Calculated maximum gap near the Fermi level and maximum shift of a host atom for 10 point defects in crystals that contain gallium follow. Method: r2SCAN, program: GPAW.

```
crystal      crystal structure                                                defect  max. gap near the Fermi level (eV)  max. shift of a host atom (Å)
GaAlAs2                     Cm            Al vacancy (site 2 of 3), cell of 23 atoms                                 1.0                           0.10
AlGa7As8                    Pm     As-on-Ga antisite (site 5 of 5), cell of 32 atoms                                 0.5                           0.16
AlGa2As3                Cmc2_1            Ga vacancy (site 1 of 2), cell of 23 atoms                                 1.1                           0.18
Al2GaAs3                  P3m1                     Ga interstitial, cell of 25 atoms                                 0.7                           0.19
Ga2Te5                    I4/m                          Ga vacancy, cell of 27 atoms                                 1.2                           0.23
Ga3Sb2As                 I-4m2                      F interstitial, cell of 31 atoms                                 0.3                           0.29
Al3Ga3SbAs5                 Cm                      H interstitial, cell of 25 atoms                                 0.7                           0.42
GaAs               zinc blende                      H interstitial, cell of 33 atoms                                 0.7                           0.56
AlGa2In2As5                 Cm  As vacancy (next to 3 Ga and 1 In), cell of 29 atoms                                 0.4                           0.98
GaSe                         –                   Ga vacancy, sheet, cell of 35 atoms                                 1.1                           1.19
```

At the top of the maximum gap near the Fermi level range is the Ga vacancy in Ga2Te5 with 1.2 eV. At the bottom is the F interstitial in Ga3Sb2As with 0.3 eV. The table gives no clear connection between maximum shift of a host atom and maximum gap near the Fermi level.